All entries in the table below, the mean nearest-neighbour distance and band gap of 17 crystals of space group P4/mmm that contain oxygen, are results of calculations with PBE+D3(BJ) performed in CP2K.

```
crystal    mean nearest-neighbour distance (Å)  band gap (eV)
BaSrGe2O6                               2.1078           0.00
SrGe2PbO6                               2.0942           0.00
SrCaGe2O6                               2.0581           0.00
Ag6BrClO2                               2.4221           0.00
BaSr2PbO                                2.8611           0.00
KInSn2O6                                2.1864           0.00
Ba2SrPbO                                2.9117           0.00
Ba2CaPbO                                2.8377           0.00
BaCdO2                                  2.6131           0.00
Cs6IBrO2                                3.1705           0.19
KLuSn2O6                                2.1848           0.97
K6IBrO2                                 2.8234           0.98
Ba2SO                                   3.0431           1.63
Na6BrClO2                               2.4285           2.09
Mg3ZnO4                                 2.1181           2.47
Mg2SO                                   2.3852           3.13
Li6BrClO2                               2.0801           4.93
```

In this set, no crystal exceeds Cs6IBrO2 in mean nearest-neighbour distance (3.1705 Å), and none falls below SrCaGe2O6 (2.0581 Å). Knowing the band gap of a crystal here tells us little about its mean nearest-neighbour distance, since the two do not appear to be related in any clear way.